For 13 crystals that contain tantalum, the transverse speed of sound, shear modulus and longitudinal speed of sound were calculated with PET-OMat-S using UPET 0.3.1, and the results are collected in the table below.

```
crystal        structure  transverse speed of sound (km/s)  shear modulus (GPa)  longitudinal speed of sound (km/s)
Ti2TaRuO8           Pmmm                              3.81                 91.1                                 7.3
Ta2NbWMo2C3N3         Cm                              3.71                163.4                                 6.7
Ta3NbO8             P2/m                              3.39                100.5                                 6.5
TiTaMoP3            P3m1                              3.79                109.2                                 6.5
TaVO4               Pnc2                              3.36                 80.9                                 6.5
Ta3Nb3P2N4            P1                              3.52                125.5                                 6.4
Ba2TiTaO6         P4/mmm                              3.65                 96.6                                 6.3
TaWCN                P-6                              3.23                147.9                                 6.0
TaNbP2            P4/mmm                              2.93                 73.1                                 5.7
Ti3TaMn4            C2/m                              2.80                 65.2                                 5.7
Ta5Nb3C2N2            Pm                              2.85                100.0                                 5.5
TaFe3              Fm-3m                              2.49                 69.7                                 4.9
TaNbO5                Cm                              2.27                 23.0                                 4.7
```

The highest longitudinal speed of sound here is that of Ti2TaRuO8, 7.3 km/s, and the lowest is found for TaNbO5, 4.7 km/s. Crystals with a higher longitudinal speed of sound tend to have a higher transverse speed of sound as well, although the trend is not perfect. The trend does not hold everywhere. Compare TaVO4 and Ba2TiTaO6, with a longitudinal speed of sound of 6.5 km/s and 6.3 km/s respectively. Although TaVO4 has the higher longitudinal speed of sound, its transverse speed of sound of 3.36 km/s is lower than the 3.65 km/s found for Ba2TiTaO6.